Effective electron mass, minimum direct gap, mean nearest-neighbour distance and density of crystals of space group Cm

For 12 crystals of space group Cm, we worked out the effective electron mass, minimum direct gap, mean nearest-neighbour distance and density. The method was PBEsol, and the program was VASP 6.6.1. The table shows the values.

```
crystal      electron mass (mₑ)  minimum direct gap (eV)  mean nearest-neighbour distance (Å)  density (g/cm³)
Si9Ge                       0.3                    0.816                                 2.36             2.66
ScAl7N8                     0.3                    3.933                                 1.90             3.30
GaInH6N2F6                  0.6                    4.809                                 1.47             3.48
Al2GaSbP2                   0.3                    0.701                                 2.41             3.71
Sc2SiSnO7                   0.6                    4.060                                 1.82             4.09
Mg2GeSnO6                   0.3                    0.566                                 1.87             4.72
Li4Nb4SO7                   2.1                    1.521                                 2.09             5.50
Cs3Bi7Se12                  0.2                    0.550                                 2.94             6.52
Ta2BiPSe4O4                 0.5                    1.473                                 2.12             6.67
ZnPb4SeS4                   0.3                    1.090                                 2.61             7.13
Lu2HfSiO7                   0.4                    4.477                                 1.84             7.23
Tl3AsSe2S                   0.3                    0.329                                 2.65             7.69
```

In the table, the minimum direct gap ranges from 0.329 eV for Tl3AsSe2S to 4.809 eV for GaInH6N2F6. So GaInH6N2F6 has the largest minimum direct gap and Tl3AsSe2S the smallest minimum direct gap. In most cases, a larger mean nearest-neighbour distance goes with a smaller minimum direct gap. There may be exceptions. The trend does not hold for Ta2BiPSe4O4 and Mg2GeSnO6. Ta2BiPSe4O4 has a mean nearest-neighbour distance of 2.12 Å and Mg2GeSnO6 one of 1.87 Å. Still, the minimum direct gap of Ta2BiPSe4O4 is larger: 1.473 eV against 0.566 eV. For mean nearest-neighbour distance, ScAl7N8 and Mg2GeSnO6 are almost equal (1.90 Å and 1.87 Å). For minimum direct gap, they are clearly apart (3.933 eV and 0.566 eV).

These results say nothing about whether the crystals can be made. Some of them exist only on paper.